### Values of effective electron mass and minimum direct gap for crystals that contain aluminium

Calculations with PBE, performed in GPAW 26.7.0, provide the effective electron mass and minimum direct gap of the 8 crystals that contain aluminium shown below. The chemical formula fixes the mean atomic mass, so this quantity requires no calculation.

| crystal | structure | mean atomic mass (u) | electron mass (mₑ) | minimum direct gap (eV) |
|---|---|---|---|---|
| AlGa2InO6 | Cm | 37.72 | 0.239 | 2.08 |
| SrTiAl2O6 | R32 | 28.54 | 1.353 | 1.95 |
| Al6AsP5 | P3m1 | 32.64 | 0.351 | 1.93 |
| ScAl2GaS6 | R3 | 36.10 | 0.848 | 1.93 |
| AlAuAsBr | R3m | 94.69 | 0.156 | 0.88 |
| Al2GaSbAs2 | I-4m2 | 65.88 | 0.061 | 0.77 |
| AlGaCu2Se4 | I-4 | 67.46 | 0.065 | 0.38 |
| InAlSb2 | P-4m2 | 96.33 | 0.027 | 0.33 |

Across the table, the effective electron mass is usually smaller where the mean atomic mass is higher. The tendency does not hold for AlAuAsBr and Al2GaSbAs2: AlAuAsBr has the higher mean atomic mass of the two, 94.69 u against 65.88 u, but its effective electron mass, 0.156 mₑ, is larger than that of Al2GaSbAs2, 0.061 mₑ. At 1.353 mₑ, SrTiAl2O6 has the largest effective electron mass in the table, and InAlSb2, at 0.027 mₑ, has the smallest.